Table of mean nearest-neighbour distance and density: crystals that contain tellurium

The table below gives the mean nearest-neighbour distance and density of 9 crystals that contain tellurium. All values were calculated with LDA in CP2K.

```
crystal	mean nearest-neighbour distance (Å)	density (g/cm³)
LaSbTe4 (P-6m2)	3.122	6.3
Pb5Te3Se2 (C2/m)	3.039	8.7
Rb2HgSnTe4 (I-42m)	2.991	6.1
Sb2Te3 (Pnma)	2.892	6.5
ZrTeSe (P-6m2)	2.781	6.3
Cd5Te4S (R3m)	2.706	5.8
Cd4Te3Se (Pm)	2.706	5.9
Al2HgTe4 (P-42m)	2.655	5.9
TeSe2 (C2)	2.567	6.1
```

If one sorts the crystals by density, the mean nearest-neighbour distance mostly increases along with it: a higher density tends to come with a larger mean nearest-neighbour distance. Compare TeSe2 with Cd5Te4S. The density of TeSe2 is higher (6.1 g/cm³ against 5.8 g/cm³), while its mean nearest-neighbour distance is smaller (2.567 Å against 2.706 Å), contrary to the tendency.